All values in the table come from PBEsol calculations in VASP 6.6.1, and they cover the density of states near the Fermi level and surface energy of 8 films with (10-10) faces that contain silicon.

```
crystal          crystal structure    film  DOS within 0.2 eV of the Fermi level (states/eV per atom)  surface energy (J/m²)
Si2GeC(10-10)               P6_3mc   5.9 Å                                                       0.43                    0.9
Si2C(10-10)                  P-3m1  11.1 Å                                                       0.22                    1.3
Ni2RuSi6(10-10)              P-3m1  13.3 Å                                                       0.32                    1.6
CaNi2Si(10-10)            P6_3/mmc   6.8 Å                                                       0.72                    1.8
Co2NiSi6(10-10)              P-3m1   6.5 Å                                                       0.51                    2.1
NbReSi(10-10)                P-62m  11.8 Å                                                       0.51                    2.9
ZrReSi(10-10)                P-62m   6.0 Å                                                       0.69                    3.0
TiCoSi(10-10)                P-62m  15.5 Å                                                       0.90                    3.1
```

There is a tendency for a higher density of states near the Fermi level to come with a higher surface energy. Compare CaNi2Si(10-10) with NbReSi(10-10). The density of states near the Fermi level of CaNi2Si(10-10) is higher (0.72 states/eV per atom against 0.51 states/eV per atom), and still its surface energy of 1.8 J/m² is lower than that of NbReSi(10-10), which is 2.9 J/m².